Table of maximum zone-centre phonon frequency without LO shift, formation energy, mean nearest-neighbour distance and minimum optical phonon frequency for crystals of space group R-3m

This table holds 12 crystals of space group R-3m. Its columns give the maximum zone-centre phonon frequency without LO shift, formation energy, mean nearest-neighbour distance and minimum optical phonon frequency. All values came from SevenNet-l3i5 calculations in SevenNet 0.13.0.

```
crystal     max. phonon at Γ, no LO shift (cm⁻¹)  formation energy (eV/atom)  mean nearest-neighbour distance (Å)  min. optical phonon at Γ (cm⁻¹)
AlGa4N5                                      771                       -0.24                                 2.11                            71.64
Ca4ZnO5                                      537                       -2.60                                 2.36                            58.93
AgAuO2                                       487                        0.01                                 2.13                            75.21
Ru5Si4Ge                                     309                       -0.55                                 2.52                            93.74
Co2Ni3Si10                                   407                       -0.43                                 2.30                            44.79
TaCrC2                                       617                       -0.23                                 2.12                            81.13
Na4LiF5                                      481                       -2.78                                 2.28                            75.61
Rh3Ge2Se2                                    278                       -0.28                                 2.49                          -106.05
KN3                                         2180                       -0.22                                 1.62                           112.16
Co2Ni2Pd                                     322                        0.10                                 2.48                            71.00
LuTeF                                        418                       -2.51                                 2.67                            29.22
ZnCuO2                                       435                       -0.79                                 2.15                          -109.93
```

LuTeF had the largest mean nearest-neighbour distance in the table, 2.67 Å. KN3 had the smallest, 1.62 Å. Mean nearest-neighbour distance and maximum zone-centre phonon frequency without LO shift tended to move in opposite directions. A larger mean nearest-neighbour distance usually came with a lower maximum zone-centre phonon frequency without LO shift. An exception appeared with Ca4ZnO5. Its mean nearest-neighbour distance of 2.36 Å exceeded the 2.15 Å of ZnCuO2. Its maximum zone-centre phonon frequency without LO shift of 537 cm⁻¹ was nonetheless higher than that of ZnCuO2, which was 435 cm⁻¹. Likewise, LuTeF did not follow the pattern when set against Rh3Ge2Se2. Its mean nearest-neighbour distance was larger: 2.67 Å compared with 2.49 Å. Its maximum zone-centre phonon frequency without LO shift was nevertheless higher: 418 cm⁻¹ compared with 278 cm⁻¹. Negative values in the phonon table were imaginary frequencies. They showed that the structure was not stable in this form.